Computed minimum direct gap, lattice parameter a and effective hole mass for crystals of space group R3m that contain tellurium

Calculations with r2SCAN+D3(BJ) in GPAW gave the minimum direct gap, lattice parameter a and effective hole mass of 6 crystals of space group R3m that contain tellurium, which are collected in the table below.

| crystal | minimum direct gap (eV) | a (Å) | hole mass (mₑ) |
|---|---|---|---|
| CdPbTe2 | 0.967 | 4.527 | 0.423 |
| InTe | 0.774 | 4.303 | 0.185 |
| BiSbTeSe2 | 0.778 | 4.172 | 0.303 |
| GaTe | 1.137 | 4.064 | 0.237 |
| Al2TeSe | 1.852 | 3.914 | 0.432 |
| Ga2TeS | 0.985 | 3.854 | 0.413 |

Of the crystals in the table, CdPbTe2 had the largest lattice parameter a, at 4.527 Å, and Ga2TeS the smallest, at 3.854 Å. A smaller minimum direct gap was usually found in the crystals whose lattice parameter a was larger. One exception was CdPbTe2, whose lattice parameter a of 4.527 Å was larger than the 4.303 Å of InTe, while its minimum direct gap, 0.967 eV, was larger than that of InTe, 0.774 eV.